For 14 point defects in crystals that contain vanadium, the distance to the site's neighbours, change in volume per atom and density of states near the Fermi level were computed at the r2SCAN level with GPAW. The table gives the results.

```
crystal	crystal structure	defect	mean distance to neighbours (Å)	change in volume (%)	DOS within 0.4 eV of the Fermi level (states/eV per atom)
ZrV2	cubic Laves	25% Ti	3.0147	-1.970	1.700
HfV2	cubic Laves	25% W	2.9975	-3.682	1.699
TaV2	cubic Laves	Hf-doped, cell of 24 atoms	3.0218	0.947	1.493
VN	NiAs type	25% S	2.3514	12.387	0.640
TiVSi2	Pmmm	25% W	2.7396	1.583	0.597
V2CN	P4/mmm	25% B	2.1334	1.061	0.592
VCrWN3	P3m1	16.7% C	2.1005	0.219	0.511
Ti2NbVSi8	Pmm2	12.5% Ge	2.6372	1.612	0.403
TiVSi4	P2_1/m	12.5% Zn	2.7177	0.504	0.320
Hf2VC3	P2/m	25% Sc	2.3514	-0.258	0.266
TaNb3V2N6	P3m1	16.7% W	2.1620	-0.547	0.185
NbVN2	P-6m2	25% Ta	2.1927	0.039	0.171
Nb2VN3	P-6m2	25% Ta	2.2031	0.007	0.162
TaNbVN3	R3	Bi-doped, cell of 24 atoms	2.3948	3.836	0.153
```

The change in volume per atom is largest for VN with 25% S at 12.387 % and smallest for HfV2 with 25% W at −3.682 %. The density of states near the Fermi level and the change in volume per atom show no clear relation in this table.